None of the values below were measured. The band gaps of these 17 crystals that contain arsenic were calculated with HSE03 in VASP. Before these calculations, the crystal structures had been relaxed with PBE. The mean atomic mass is not a result of the calculations. It follows directly from the chemical formula.

```
crystal         structure  mean atomic mass (u)  band gap (eV)
Zn2As2O7             C2/m                  35.7          3.356
Al2AsP               P3m1                  40.0          2.229
AlAs          zinc blende                  51.0          2.003
Al3As2P              P3m1                  43.6          1.925
Al3AsP2              P3m1                  36.3          1.895
Li3As               Fm-3m                  23.9          1.617
B4SbAs3             P-43m                  48.7          1.497
B2SbAs              P-4m2                  54.6          1.286
Ga4As3P                Cm                  66.8          1.177
B4BiSbAs2           P-42m                  65.5          1.034
GaAs             wurtzite                  72.3          0.867
Al3GaB2As4P2           Cm                  44.5          0.835
AlBAs2               P3m1                  46.9          0.723
AlGaIn4As3P3           Cm                  72.8          0.704
Rb6BiAs            P4/mmm                  99.6          0.369
In4As3P                Cm                  89.4          0.225
InAs            rock salt                  94.9          0.000
```

As a rule, the mean atomic mass falls as the band gap rises in this table. The tendency has exceptions, among them B2SbAs and Al3GaB2As4P2. Although the band gap of B2SbAs is larger, at 1.286 eV against 0.835 eV, its mean atomic mass is higher: 54.6 u against 44.5 u. Zn2As2O7 tops the list for band gap with 3.356 eV, while InAs comes last with 0.000 eV.